**Table of heat capacity at 300 K and lattice thermal conductivity at 300 K for crystals of three elements**

For each of 11 crystals of three elements, the table records the heat capacity at 300 K and lattice thermal conductivity at 300 K as calculated with PBEsol in VASP.

```
crystal                isobaric heat capacity at 300 K (J/(K·mol of atoms))  lattice thermal conductivity at 300 K (W/(m K))
Li4SeS (P4/mmm)                                                       21.81                                                8
HfNiSn (half-Heusler)                                                 23.82                                               19
In3P2N (I-4m2)                                                        22.04                                               23
MgCdSe2 (R-3m)                                                        24.79                                                2
NaZnAs (P4/nmm)                                                       24.63                                                3
Al3BP4 (P-43m)                                                        19.75                                               65
Ga3InSb4 (P-43m)                                                      24.02                                               14
KLiSe (P4/nmm)                                                        23.90                                                4
ScAuSi (half-Heusler)                                                 23.12                                               13
ScInN2 (P3m1)                                                         19.21                                               58
In2SbP (P-4m2)                                                        23.60                                               12
```

Crystals with a higher lattice thermal conductivity at 300 K tend to have a lower heat capacity at 300 K, although the relation is not strict. Compared with Li4SeS, HfNiSn has the higher lattice thermal conductivity at 300 K (19 W/(m K) against 8 W/(m K)) and yet the higher heat capacity at 300 K (23.82 J/(K·mol of atoms) against 21.81 J/(K·mol of atoms)).